Below you'll find density, band gap, formation energy and mean nearest-neighbour distance for 8 crystals of space group Immm. These are calculated values (PBEsol, run in the unnamed code). PBEsol band gaps are typically on the small side compared with measurements.

```
crystal   density (g/cm³)  band gap (eV)  formation energy (eV/atom)  mean nearest-neighbour distance (Å)
Li9SbAs2              3.1            0.9                      -0.679                                2.654
Li9Sb2As              3.3            0.8                      -0.667                                2.678
Ti3VS8                3.4            0.0                      -1.141                                2.314
TiV3S8                3.7            0.0                      -0.939                                2.275
TiPd2                 9.7            0.0                      -0.649                                2.668
NbPd2                11.1            0.0                      -0.461                                2.777
Pd2Mo                11.8            0.0                      -0.142                                2.706
TaPd2                14.3            0.0                      -0.490                                2.762
```

The largest mean nearest-neighbour distance here belongs to NbPd2, at 2.777 Å. The smallest mean nearest-neighbour distance belongs to TiV3S8, at 2.275 Å. There is a general tendency for the mean nearest-neighbour distance to be larger where the formation energy is higher, with some exceptions. A case that breaks the pattern is TiV3S8. Its formation energy is higher than that of Ti3VS8 (-0.939 eV/atom vs. -1.141 eV/atom), and still its mean nearest-neighbour distance is smaller, 2.275 Å against 2.314 Å for Ti3VS8.